## Calculated distance to the site's neighbours and change in volume per atom of point defects in crystals that contain titanium

This table gives the distance to the site's neighbours and change in volume per atom of 11 point defects in crystals that contain titanium as calculated with SevenNet-0 in SevenNet.

| crystal | crystal structure | defect | mean distance to neighbours (Å) | change in volume (%) |
|---|---|---|---|---|
| TiGa4O8 | C2/m | Br-doped, cell of 26 atoms | 2.5779 | 9.02 |
| TiSi4C5 | R3m | P-doped, cell of 40 atoms | 2.2065 | 3.14 |
| HfTi2N3 | P-3m1 | B-doped, cell of 24 atoms | 2.2265 | 1.96 |
| TiFe | CsCl type | Ag-doped, cell of 32 atoms | 2.6922 | 1.76 |
| TiO2 | Fd-3m | N-doped, cell of 24 atoms | 1.8256 | 1.21 |
| Ti3Rh5 | Pbam | 8.33% Hf | 2.8534 | 1.00 |
| TiTaNbAl9 | Fmm2 | 3.7% In | 2.8989 | 0.98 |
| Ti | P6/mmm | 2.78% Hf | 2.9773 | 0.97 |
| BaSrTi2O6 | R3m | Sn-doped, cell of 30 atoms | 2.0792 | 0.65 |
| TiGe2 | Fddd | 8.33% Ta | 2.8046 | 0.22 |
| SrTiO3 | R3m | 25% V | 1.9598 | −1.39 |

In the distance to the site's neighbours column, the top value is found for Ti with 2.78% Hf and the bottom value for N-doped TiO2, 2.9773 Å and 1.8256 Å respectively. The distance to the site's neighbours and the change in volume per atom show no clear relation in this table.